Values of band gap, surface energy, work function and mean nearest-neighbour distance for films with (010) faces that contain antimony

This table covers 11 films with (010) faces that contain antimony. For each it gives band gap, surface energy, work function and mean nearest-neighbour distance, as calculated with PBE using VASP 6.6.1.

\begin{tabular}{lrrrrrr}
\hline
crystal & crystal structure & film & band gap (eV) & surface energy (J/m²) & work function (eV) & mean nearest-neighbour distance (Å) \\
\hline
InAlSb2(010) & Cm & 11.5 Å & 0.0 & 0.246 & 4.28 & 2.861 \\
InSb(010) & Pmmn & 9.0 Å & 0.0 & 0.292 & 4.37 & 3.029 \\
BaSb2(010) & C2/m & 12.9 Å & 0.0 & 0.325 & 3.43 & 3.128 \\
KSb(010) & P2\_1/c & 14.2 Å & 0.0 & 0.327 & 3.14 & 3.206 \\
Sb2Te2Se(010) & Pm & 6.3 Å & 0.0 & 0.336 & 4.36 & 2.758 \\
GaIn2Sb2As(010) & Imm2 & 13.5 Å & 0.0 & 0.377 & 4.49 & 2.668 \\
GaIn2Sb2P(010) & Imm2 & 6.7 Å & 0.0 & 0.452 & 4.62 & 2.655 \\
Ga4InSb2As3(010) & Imm2 & 6.4 Å & 0.0 & 0.501 & 4.47 & 2.571 \\
NiSb2(010) & Pnnm & 12.8 Å & 0.0 & 0.751 & 4.49 & 2.528 \\
FeSb2(010) & Pnnm & 13.0 Å & 0.0 & 0.922 & 4.67 & 2.564 \\
TaNbSb2(010) & Imm2 & 5.6 Å & 0.0 & 1.536 & 4.17 & 2.817 \\
\hline
\end{tabular}

The work function and the mean nearest-neighbour distance tend to run opposite. A larger work function usually comes with a smaller mean nearest-neighbour distance. Compare InSb(010) and TaNbSb2(010). The work function is larger for InSb(010) (4.37 eV) than for TaNbSb2(010) (4.17 eV). The mean nearest-neighbour distance is larger for InSb(010) (3.029 Å) than for TaNbSb2(010) (2.817 Å). At 3.206 Å, the mean nearest-neighbour distance of KSb(010) is the largest here. The mean nearest-neighbour distance of NiSb2(010), 2.528 Å, is the smallest.